**Table of net spin moment per atom, degree of spin polarisation near the Fermi level and density of states near the Fermi level, crystals of two elements**

For 6 crystals of two elements, the net spin moment per atom, degree of spin polarisation near the Fermi level and density of states near the Fermi level were calculated in VASP with optPBE-vdW. The results are tabulated here. The structures used here were first relaxed with PBEsol. The mean atomic mass is not a calculated result. It follows from the formula.

```
crystal   structure  net moment per atom (μB)  degree of spin polarisation (%)  mean atomic mass (u)  DOS within 0.2 eV of the Fermi level (states/eV per atom)
MnPt7          Cmmm                     0.540                             21.1                177.56                                                      1.206
MnPd7          Cmmm                     0.604                              7.6                 99.98                                                      1.502
MnNi7          Cmmm                     0.892                             43.1                 58.22                                                      1.367
FeNi3    Cu3Au type                     1.150                             61.3                 57.98                                                      0.782
Co2Ni        I4/mmm                     1.253                             73.4                 58.85                                                      1.111
FeCo8        I4/mmm                     1.697                             71.1                 58.59                                                      1.064
```

- FeCo8 has the largest net spin moment per atom in the table (1.697 μB), and MnPt7 has the smallest net spin moment per atom (0.540 μB).
- In most cases, the net spin moment per atom is larger where the degree of spin polarisation near the Fermi level is higher.
- Compare MnPt7 and MnPd7: degree of spin polarisation near the Fermi level 21.1 % against 7.6 %, net spin moment per atom 0.540 μB against 0.604 μB. Despite the higher degree of spin polarisation near the Fermi level, MnPt7 has the smaller net spin moment per atom.
- The mean net spin moment per atom is 0.679 μB among the 3 crystals that contain manganese and 1.367 μB among the others.
- Down the group, in the series MnNi7 0.892 μB, MnPd7 0.604 μB, MnPt7 0.540 μB, the net spin moment per atom decreases step by step.